## Crystals of space group F-43m, density, minimum optical phonon frequency, maximum zone-centre phonon frequency without LO shift and mean nearest-neighbour distance

We calculated density, minimum optical phonon frequency, maximum zone-centre phonon frequency without LO shift and mean nearest-neighbour distance for 7 crystals of space group F-43m with PET-OMAD-S, running UPET 0.3.1. The values follow.

```
crystal    density (g/cm³)  min. optical phonon at Γ (cm⁻¹)  max. phonon at Γ, no LO shift (cm⁻¹)  mean nearest-neighbour distance (Å)
ZrAl2Ru               6.47                            140.8                                319.89                                2.739
TiNbMo2               8.76                            183.3                                277.82                                2.736
Li2PtSb               8.88                            121.8                                369.44                                2.719
Li2AgGe               5.47                            141.2                                372.71                                2.676
Li2AuGe               8.13                            126.1                                385.01                                2.659
Li2CuGe               4.91                            159.3                                425.35                                2.545
CsRbW4N12             6.37                           -223.4                                858.96                                2.117
```

Mean nearest-neighbour distance ranges from 2.117 Å for CsRbW4N12 to 2.739 Å for ZrAl2Ru. Maximum zone-centre phonon frequency without LO shift and mean nearest-neighbour distance tend to move in opposite directions in this table. ZrAl2Ru and TiNbMo2 go against this tendency. The maximum zone-centre phonon frequency without LO shift of ZrAl2Ru is 319.89 cm⁻¹ and that of TiNbMo2 is 277.82 cm⁻¹, but the mean nearest-neighbour distance of ZrAl2Ru, 2.739 Å, is larger than that of TiNbMo2, 2.736 Å. The mean nearest-neighbour distance shows no steady trend along Li2CuGe 2.545 Å, Li2AgGe 2.676 Å, Li2AuGe 2.659 Å, where a single element is replaced by the next one down its group.

Where the phonon table shows a negative frequency, the frequency is imaginary and the structure is not stable in this form.